For 10 crystals that contain oxygen, the table lists volume per atom, formation energy, density and band gap. These are calculated values, obtained with PBE in VASP.

```
crystal             volume per atom (Å³)  formation energy (eV/atom)  density (g/cm³)  band gap (eV)
CO2 (C2/c)                          7.97                      -0.766             3.05          6.890
ZrSiO4 (I4_1/a)                    10.08                      -3.068             5.04          4.174
La3AlO6 (R-3)                      15.55                      -3.259             5.76          3.964
PbSO3 (P2_1/m)                     15.43                      -1.311             6.18          3.197
Li2CdSiO4 (C222_1)                 12.09                      -2.180             3.75          2.893
SrCaTiSnO6 (I-4)                   12.60                      -2.667             5.14          2.842
Li8WSnO8 (P-1)                     11.05                      -1.921             4.06          2.299
SrPbO3 (I4/mcm)                    15.40                      -1.696             7.39          0.172
ZrNb3O8 (Cm)                       14.17                      -2.710             4.86          0.000
BaTi3O6 (P4/mmm)                   12.16                      -2.663             5.15          0.000
```

Of all the crystals here, CO2 has the highest formation energy (-0.766 eV/atom) and La3AlO6 the lowest (-3.259 eV/atom). The formation energy does not follow the volume per atom in any clear way in this set. Although La3AlO6 and PbSO3 share nearly the same volume per atom, 15.55 Å³ against 15.43 Å³, the formation energy of La3AlO6 is -3.259 eV/atom and that of PbSO3 is -1.311 eV/atom, a clear difference.